### Calculated maximum shift of a host atom and defect formation energy for point defects in crystals that contain niobium

Below are 9 point defects in crystals that contain niobium. For each, the table gives maximum shift of a host atom and defect formation energy as calculated with PET-MAD-S 1.6 in UPET.

| crystal | crystal structure | defect | max. shift of a host atom (Å) | defect formation energy (eV) |
|---|---|---|---|---|
| NbC | rock salt | C interstitial, cell of 33 atoms | 0.516 | 5.47 |
| ScNbB2 | Pmn2_1 | Nb vacancy, cell of 31 atoms | 0.136 | 4.65 |
| TaNbN | Cm | Ta interstitial, cell of 28 atoms | 0.617 | 8.48 |
| Zr2TaNbN4 | P-6m2 | Ta-on-Nb antisite, cell of 32 atoms | 0.017 | 0.03 |
| Nb2PC | P6_3/mmc | P vacancy, cell of 31 atoms | 0.044 | 2.43 |
| Ti4NbN5 | C2/m | B interstitial, cell of 31 atoms | 0.524 | 4.82 |
| TaNbAl6 | C2/m | C interstitial, cell of 25 atoms | 0.107 | 1.43 |
| ZrNbF6 | Fm-3m | Zr-on-Nb antisite, cell of 32 atoms | 0.025 | -3.31 |
| Nb3S4 | P6_3/m | Nb interstitial, cell of 29 atoms | 0.237 | 2.25 |

Maximum shift of a host atom ranges from 0.017 Å for the Ta-on-Nb antisite in Zr2TaNbN4 to 0.617 Å for the Ta interstitial in TaNbN. A larger maximum shift of a host atom mostly goes with a higher defect formation energy in this table. Compare the B interstitial in Ti4NbN5 with the C interstitial in NbC. The B interstitial in Ti4NbN5 has the larger maximum shift of a host atom (0.524 Å against 0.516 Å), but its defect formation energy is lower (4.82 eV against 5.47 eV). Crystals that contain nitrogen number 3. On average their maximum shift of a host atom is 0.386 Å. For the remaining crystals it is 0.177 Å.

Defects: neutral. Reference for exchanged atoms: the pure elements.